Listed below are the defect formation energy, outward shift of the neighbours and maximum shift of a host atom of 13 indium vacancies, as calculated with PET-OMat-S+D3(BJ) using UPET.

| crystal | crystal structure | defect | defect formation energy (eV) | mean outward shift of neighbours (Å) | max. shift of a host atom (Å) |
|---|---|---|---|---|---|
| GaIn3N4 | P3m1 | In vacancy (site 1 of 3), cell of 31 atoms | 6.250 | 0.2 | 0.2 |
| Sc4In3N7 | R-3m | In vacancy (site 2 of 2), cell of 41 atoms | 4.030 | 0.1 | 0.1 |
| YSc2InN4 | I-4m2 | In vacancy, cell of 31 atoms | 4.517 | 0.1 | 0.1 |
| Sc2AlIn2N5 | R3m | In vacancy (site 2 of 2), cell of 39 atoms | 4.341 | 0.1 | 0.1 |
| GaInSeS | P3m1 | In vacancy (next to 1 Ga and 3 S), cell of 31 atoms | 3.170 | -0.1 | 0.7 |
| In2Ag2AsBr | Pmn2_1 | In vacancy (next to 2 Ag and 2 As), cell of 23 atoms | 0.635 | -0.2 | 0.3 |
| ZnIn2S4 | P6_3mc | In vacancy (4-fold site), cell of 41 atoms | 3.894 | -0.4 | 0.5 |
| AlIn4As5 | R3m | In vacancy (site 2 of 4), cell of 29 atoms | 2.899 | -0.4 | 0.5 |
| InAs | zinc blende | In vacancy, cell of 31 atoms | 3.045 | -0.4 | 0.4 |
| Ga3In3As5P | P3m1 | In vacancy (site 3 of 3), cell of 35 atoms | 2.484 | -0.5 | 0.5 |
| InTe | P6_3/mmc | In vacancy, cell of 31 atoms | 1.335 | -0.8 | 1.3 |
| GaIn3TeSe3 | P3m1 | In vacancy (site 1 of 3), cell of 31 atoms | 2.220 | -0.8 | 1.3 |
| GaIn3Se3S | P3m1 | In vacancy (site 1 of 3), cell of 31 atoms | 2.327 | -0.8 | 1.3 |

In general, a higher defect formation energy is accompanied by a larger outward shift of the neighbours. This trend is not followed by the In vacancy in Ga3In3As5P and the In vacancy in In2Ag2AsBr. For the In vacancy in Ga3In3As5P, the defect formation energy is 2.484 eV and the outward shift of the neighbours is -0.5 Å, while for the In vacancy in In2Ag2AsBr they are 0.635 eV and -0.2 Å. Thus the defect formation energy of the In vacancy in Ga3In3As5P is higher, but its outward shift of the neighbours is smaller.

Defect energies are reported for neutral defects, with atoms exchanged with the pure elements.